Below you'll find change in volume per atom and distance to the site's neighbours for 9 point defects in crystals that contain gallium. These are calculated values. I used MACE with MACE-MPA-0+D3(BJ).

| crystal | crystal structure | defect | change in volume (%) | mean distance to neighbours (Å) |
|---|---|---|---|---|
| Ga4SbAs3 | R3m | 25% Sn | 6.4 | 2.7980 |
| Al2Ga2P3N | C2 | Ge-doped, cell of 32 atoms | 4.3 | 2.3913 |
| AlGa2N3 | P3m1 | 5.56% C | 0.5 | 1.9364 |
| GaIn3TeSe3 | P3m1 | 25% Ge | 0.3 | 2.5925 |
| Ga2SeS | R3m | I-doped, cell of 28 atoms | 0.3 | 2.7370 |
| Ga2AsP | R3m | 14.3% S | 0.1 | 2.4710 |
| GaSb | zinc blende | 12.5% Ta | 0.0 | 2.6636 |
| GaIn3Se3S | P3m1 | Ge-doped, +3% biaxial strain in the (0001) plane, cell of 32 atoms | -0.5 | 2.5647 |
| Ga3InAs4 | P-43m | 12.5% Si | -0.6 | 2.4287 |

Of all these crystals, Ga4SbAs3 with 25% Sn has the largest distance to the site's neighbours and AlGa2N3 with 5.56% C the smallest. The values are 2.7980 Å and 1.9364 Å. In this set, change in volume per atom and distance to the site's neighbours look unrelated.